The table lists the gap between filled and empty levels and maximum atomic spin moment of 8 oxygen vacancies in crystals that contain oxygen, calculated with PBE in Quantum ESPRESSO.

```
crystal     crystal structure                                                                defect  gap between filled and empty levels (eV)  max. spin moment of an atom (μB)
MnO                      R-3m                                           O vacancy, cell of 27 atoms                                      0.61                             4.031
Li4VSbO6                   C2                             O vacancy (site 2 of 3), cell of 35 atoms                                      0.18                             1.452
TiO2                     Pnnm  O vacancy, +1.5% biaxial strain in the (100) plane, cell of 47 atoms                                      0.00                             0.224
Ti3VO8                     Pm                             O vacancy (site 6 of 8), cell of 23 atoms                                      0.00                             0.893
ZrTi2Pb3O9               P4mm                             O vacancy (site 6 of 6), cell of 29 atoms                                      0.02                             0.001
NiO                      R-3m                                           O vacancy, cell of 27 atoms                                      0.44                             1.333
Mn3Cd2O8               P6_3mc                   O vacancy (next to 1 Cd and 3 Mn), cell of 25 atoms                                      0.59                             2.485
ZrHfTi2O8                Cmm2                             O vacancy (site 4 of 4), cell of 23 atoms                                      0.00                             0.375
```

Averaged over the 4 crystals that contain titanium, the gap between filled and empty levels is 0.01 eV, compared with 0.45 eV for the others. The maximum atomic spin moment and the gap between filled and empty levels tend to go up and down together across the table. Compare the O vacancy in ZrTi2Pb3O9 and the O vacancy in Ti3VO8: the gap between filled and empty levels is larger for the O vacancy in ZrTi2Pb3O9 (0.02 eV as opposed to 0.00 eV), yet the maximum atomic spin moment of the O vacancy in ZrTi2Pb3O9 is smaller, at 0.001 μB against 0.893 μB.